Calculated values of density and minimum direct gap are given for 13 crystals that contain zirconium. All calculations were carried out in CP2K at the PBE level.

| crystal | density (g/cm³) | minimum direct gap (eV) |
|---|---|---|
| ZrHfPb2O6 (Fm-3m) | 8.912 | 2.387 |
| Zr2TiO6 (I4/mmm) | 5.678 | 1.469 |
| ZrSe2 (P2_1/c) | 5.725 | 0.721 |
| Mg4ZrSiO8 (C2/m) | 3.642 | 3.156 |
| Zr3HfO8 (C222) | 5.524 | 4.038 |
| ZrPbS3 (P4mm) | 4.840 | 1.779 |
| KLaZr2O6 (Pmm2) | 5.228 | 3.549 |
| MgZrAl2O6 (P4/mmm) | 4.511 | 2.688 |
| ZrHfO4 (P2_1/c) | 7.191 | 3.647 |
| Li2ZrAlBO6 (R3m) | 2.756 | 3.063 |
| ZrCdN2 (R-3m) | 7.248 | 2.121 |
| ZrTi2Pb3O9 (Pmm2) | 7.337 | 2.424 |
| ZrSi2SnO8 (Pm) | 5.202 | 1.809 |

When the crystals are ordered by density, the values of the minimum direct gap show no clear trend.